Computed volume per atom and density of crystals of space group P-6m2

For 16 crystals of space group P-6m2, the volume per atom and density given here come from PBE calculations run in the unnamed plane-wave code. Mean atomic masses are taken from the formulas, not from the calculations.

| crystal | mean atomic mass (u) | volume per atom (Å³) | density (g/cm³) |
|---|---|---|---|
| Cd3I2 | 118.21 | 52.9 | 3.71 |
| Ba2SrRe | 137.12 | 41.9 | 5.43 |
| Ga2PdTe3 | 104.78 | 29.1 | 5.99 |
| In2SiS | 72.45 | 27.4 | 4.39 |
| GdOsS3 | 88.73 | 25.9 | 5.69 |
| Ge4S | 64.52 | 25.5 | 4.21 |
| CuSn5 | 109.52 | 25.4 | 7.17 |
| Mo2Se3 | 85.76 | 22.1 | 6.45 |
| MgS3 | 30.12 | 21.3 | 2.34 |
| Ta2Bi2O | 159.17 | 21.2 | 12.47 |
| Si2Sn | 58.29 | 20.9 | 4.64 |
| HfB3N | 44.99 | 15.2 | 4.90 |
| MoP | 63.46 | 14.5 | 7.25 |
| Mn3Cu | 57.09 | 11.2 | 8.45 |
| HgH3 | 50.90 | 10.7 | 7.92 |
| Be8H | 8.12 | 7.6 | 1.78 |

Among these crystals, the largest volume per atom belongs to Cd3I2 and the smallest volume per atom to Be8H. Crystals with a larger volume per atom mostly have a higher mean atomic mass as well, though not without exception.

In2SiS and Ta2Bi2O go against this tendency: In2SiS has the larger volume per atom (27.4 Å³ against 21.2 Å³), yet its mean atomic mass is lower (72.45 u against 159.17 u). Another counterexample comes from MgS3, whose volume per atom (21.3 Å³) is larger than that of MoP (14.5 Å³). Its mean atomic mass, however, is lower, at 30.12 u versus 63.46 u for MoP. Ta2Bi2O and Si2Sn nearly match in volume per atom, at 21.2 Å³ and 20.9 Å³, while their mean atomic masses of 159.17 u and 58.29 u are well apart.